Table of elastic constant C11, Young's modulus and elastic constant C44 for crystals of four elements

I used VASP with SOGGA to calculate the elastic constant C11, Young's modulus and elastic constant C44 of 9 crystals of four elements, and the table lists the results.

```
crystal	structure	C11 (GPa)	Young's modulus (GPa)	C44 (GPa)
Mg2GaAgSe4	I-42m	68	42.5	20.9
Mg2AlCuSe4	I-42m	73	50.6	23.4
In4SeC2S	I-4	118	94.2	51.0
Zn2BeSeS2	I-4m2	139	97.7	48.4
Al4SeC2S	I-4	170	157.9	89.3
YSc2InN4	P4/mmm	362	321.1	134.4
Hf2SiGeO8	I-4m2	412	262.4	98.5
MgZn2SeS2	I-4m2	112	67.5	34.8
Zr2SiGeO8	I-4m2	380	241.8	91.5
```

A higher Young's modulus usually goes together with a higher elastic constant C44 in this table. Zn2BeSeS2 does not fit this tendency: its Young's modulus is higher than that of In4SeC2S (97.7 GPa against 94.2 GPa), yet its elastic constant C44 is lower (48.4 GPa against 51.0 GPa). Crystals that contain selenium, of which there are 6, average 44.6 GPa in elastic constant C44, while the others average 108.1 GPa. Among these crystals, the elastic constant C44 reaches its maximum of 134.4 GPa for YSc2InN4 and its minimum of 20.9 GPa for Mg2GaAgSe4.